## Table of transverse speed of sound and shear modulus for crystals of space group R-3m

For 12 crystals of space group R-3m, the transverse speed of sound and shear modulus were calculated with PET-OMAD-S, using UPET 0.3.1, and are summarised in the table. The mean atomic mass is not a result of the calculations but follows from the formula.

```
crystal,transverse speed of sound (km/s),shear modulus (GPa),mean atomic mass (u)
Pb2NCl,1.6,22.5,116
In4Se3,1.6,17.2,99
AgInTe2,1.6,20.3,119
Ni3O2,1.8,20.2,42
Ca2SbI,2.0,15.6,82
RbLuS2,2.1,22.8,81
NaYSe2,2.3,24.7,67
V2O3,2.9,23.2,30
Mg2GaIn3O8,3.2,57.1,42
Sc2AlGa3,3.3,57.5,54
Zr5CN4,4.4,139.2,52
TiAl2B6,6.6,157.7,19
```

Values of the shear modulus range from 15.6 GPa for Ca2SbI to 157.7 GPa for TiAl2B6. The transverse speed of sound and the shear modulus tend to rise together, with a higher transverse speed of sound usually accompanied by a higher shear modulus. An exception is seen for Ca2SbI and Pb2NCl: Ca2SbI has the higher transverse speed of sound of the two (2.0 km/s against 1.6 km/s), yet its shear modulus is lower (15.6 GPa against 22.5 GPa).